For 17 crystals of two elements I calculated the volume per atom and density with RPBE, using VASP, and collected the results in the table below. Only the mean atomic mass is not a result of the calculations, since it is just the formula weight divided by the number of atoms.

| crystal | structure | volume per atom (Å³) | mean atomic mass (u) | density (g/cm³) |
|---|---|---|---|---|
| HfO2 | Pca2_1 | 11.5 | 70.2 | 10.14 |
| TaN | P6/mmm | 11.9 | 97.5 | 13.62 |
| AlRu | CsCl type | 13.8 | 64.0 | 7.71 |
| BAs | zinc blende | 14.2 | 42.9 | 5.00 |
| AgO | Cccm | 15.7 | 61.9 | 6.55 |
| ZrNi3 | P6/mmm | 16.8 | 66.8 | 6.60 |
| ScSi2 | P6/mmm | 17.4 | 33.7 | 3.21 |
| SrO | rock salt | 18.2 | 51.8 | 4.71 |
| Ta3Sb | Pm-3n | 18.9 | 166.2 | 14.57 |
| HfGe | CsCl type | 19.2 | 125.6 | 10.84 |
| ZnS | zinc blende | 21.0 | 48.7 | 3.86 |
| PdTe | NiAs type | 22.6 | 117.0 | 8.59 |
| As2Se | I4_1/amd | 22.6 | 76.3 | 5.59 |
| GaSb | I-4m2 | 24.9 | 95.7 | 6.39 |
| SnSe | rock salt | 28.8 | 98.8 | 5.70 |
| AlCl | rock salt | 30.3 | 31.2 | 1.71 |
| BiTe | rock salt | 35.5 | 168.3 | 7.88 |

The highest density in the table belongs to Ta3Sb (14.57 g/cm³). The lowest belongs to AlCl (1.71 g/cm³). Looking down the columns, crystals with a higher density usually also show a higher mean atomic mass. For HfO2 and SnSe, the density is 10.14 g/cm³ and 5.70 g/cm³, and the mean atomic mass is 70.2 u and 98.8 u. Here the crystal with the higher density has the lower mean atomic mass, against the tendency. SnSe is less dense than HfO2 despite having heavier atoms. With a volume per atom of 28.8 Å³ against 11.5 Å³, the extra room explains the difference. A further case is TaN against BiTe. With 13.62 g/cm³ against 7.88 g/cm³, TaN has the higher density, but its mean atomic mass is lower: 97.5 u against 168.3 u. Although BiTe has the heavier atoms, it is less dense than TaN, because its volume per atom is 35.5 Å³ compared with 11.9 Å³. Density is mass over volume, and here the volume wins.